Below are the volume per atom and band gap of 10 crystals that contain barium. They come from r2SCAN calculations in VASP 6.6.1. The column for mean atomic mass is derived from the formula rather than calculated.

| crystal | structure | volume per atom (Å³) | band gap (eV) | mean atomic mass (u) |
|---|---|---|---|---|
| Ba2ZrHfO6 | Fm-3m | 14.7 | 3.912 | 64 |
| BaZrHfSnO6 | I-4 | 14.2 | 3.065 | 62 |
| BaNaTiNbO6 | F-43m | 12.5 | 2.079 | 40 |
| Ba3SbN | P6_3/mmc | 33.3 | 1.121 | 110 |
| BaLaAgTeO6 | F-43m | 14.6 | 0.786 | 61 |
| BaAg2SnS4 | C2/m | 23.6 | 0.000 | 75 |
| BaPb3 | R-3m | 34.3 | 0.000 | 190 |
| BaMoO3 | cubic perovskite | 13.2 | 0.000 | 56 |
| BaCaRu2O6 | I-42m | 12.3 | 0.000 | 48 |
| BaSrNbPbO6 | Pmmm | 15.4 | 0.000 | 62 |

No clear trend connects the volume per atom with the band gap in this set.